I ran LDA calculations in CP2K 2026.2 for 8 crystals of four elements and collected their band gap, effective hole mass and volume per atom in the table below.

```
crystal             band gap (eV)  hole mass (mₑ)  volume per atom (Å³)
MnCdTeSe (R3m)               0.30             0.1                  28.2
MgCdTeSe (Pmm2)              1.05             0.3                  29.9
Al5GaAs5P (Pmm2)             1.30             0.3                  21.9
ScBiTeSe2 (R3m)              0.56             0.4                  26.5
Si3GeC2N8 (Pm)               1.91             1.0                   9.0
ZrTiCo2As2 (P-4m2)           1.13             1.1                  14.7
RbKAl2Br8 (Cmmm)             2.28             2.5                  30.5
RbKAl2Cl8 (Cmmm)             3.66             3.1                  24.7
```

No crystal in the table exceeds RbKAl2Cl8 in effective hole mass (3.1 mₑ), and none falls below MnCdTeSe (0.1 mₑ). The data show a positive link between band gap and effective hole mass, although some crystals may not follow it. One exception is Al5GaAs5P: its band gap is larger than that of ScBiTeSe2 (1.30 eV against 0.56 eV), yet its effective hole mass is smaller (0.3 mₑ against 0.4 mₑ). Crystals that contain aluminium (3 of them) average 2.0 mₑ in effective hole mass, while the remaining ones average 0.6 mₑ.